Below we give the density of states near the Fermi level, density and volume per atom for 13 crystals of space group P-6m2, as calculated with PBE+D3(BJ) in VASP. We derive the mean atomic mass from each formula, independently of the calculations.

| crystal | DOS within 0.2 eV of the Fermi level (states/eV per atom) | mean atomic mass (u) | density (g/cm³) | volume per atom (Å³) |
|---|---|---|---|---|
| BeSiN2 | 0.1 | 16.28 | 2.885 | 9.37 |
| VAlS4 | 0.7 | 34.36 | 3.371 | 16.93 |
| GaCuS2 | 0.3 | 49.35 | 4.080 | 20.08 |
| ScPTe2Se2 | 0.6 | 81.51 | 5.709 | 23.71 |
| SbAs2PI2 | 0.5 | 92.73 | 6.273 | 24.55 |
| MoPI | 0.7 | 84.61 | 7.134 | 19.69 |
| NbSbTe2Se2 | 0.7 | 104.63 | 7.144 | 24.32 |
| NbWSe2S2 | 0.5 | 83.13 | 7.192 | 19.19 |
| WMoP2F2 | 1.0 | 63.29 | 7.197 | 14.60 |
| ScAu2AsP2 | 0.3 | 95.96 | 7.392 | 21.56 |
| NbMoI2N2 | 0.7 | 78.45 | 7.686 | 16.95 |
| PtWS4 | 0.5 | 84.53 | 7.775 | 18.05 |
| ReWS4 | 0.6 | 83.05 | 8.038 | 17.16 |

The volume per atom and the mean atomic mass follow a common trend: where the volume per atom is larger, the mean atomic mass is usually higher too. One exception is GaCuS2: its volume per atom is larger than that of ReWS4 (20.08 Å³ against 17.16 Å³), yet its mean atomic mass is lower (49.35 u against 83.05 u). SbAs2PI2 has the largest volume per atom in the table (24.55 Å³), and BeSiN2 has the smallest volume per atom (9.37 Å³).